### Mean nearest-neighbour distance, formation energy and density of crystals that contain nickel

We report here the mean nearest-neighbour distance, formation energy and density of 15 crystals that contain nickel, as calculated at the PET-OMat-S level in UPET. It should be borne in mind that the mean atomic mass is determined by the formula and not by the calculations.

```
crystal              mean nearest-neighbour distance (Å)  mean atomic mass (u)  formation energy (eV/atom)  density (g/cm³)
NiPt2Re (P4/mmm)                                    2.72                 158.8                       0.100            18.37
CoNi2Cu2 (I4/mmm)                                   2.47                  60.7                       0.087             9.00
Co2Ni5 (Immm)                                       2.46                  58.8                      -0.003             9.06
Fe3CoNi (Fmm2)                                      2.44                  57.0                      -0.005             8.31
NiPtW2 (Pmmm)                                       2.63                 155.4                      -0.056            17.69
Cd3Ni4Ge3 (P2/m)                                    2.47                  79.0                      -0.119             8.16
LiZr2InNi (Cmmm)                                    2.64                  72.6                      -0.213             6.47
Ga2NiTe4 (P-42m)                                    2.56                 101.2                      -0.219             5.67
Mn3Ni2PtSb3 (P3m1)                                  2.57                  93.6                      -0.258             8.51
TiNi2WSi4 (P2/m)                                    2.41                  57.7                      -0.328             7.17
Co4NiSi10 (C2/m)                                    2.31                  38.4                      -0.445             4.96
Zr2NiPd (P4/mmm)                                    2.81                  86.9                      -0.476             8.21
ZrNi2PtSi4 (Pm)                                     2.38                  64.5                      -0.501             7.24
Ti2CoNiSi2 (Pmn2_1)                                 2.39                  44.9                      -0.815             5.69
BaNiS2 (P4/nmm)                                     2.53                  65.0                      -1.188             4.91
```

In general, the formation energy tends to be higher where the density is higher. This tendency is not without exceptions. Zr2NiPd has a higher density than LiZr2InNi (8.21 g/cm³ against 6.47 g/cm³), yet its formation energy is lower (-0.476 eV/atom against -0.213 eV/atom). Separating the table into the 4 crystals that contain silicon and the others gives mean formation energies of -0.522 eV/atom and -0.214 eV/atom respectively.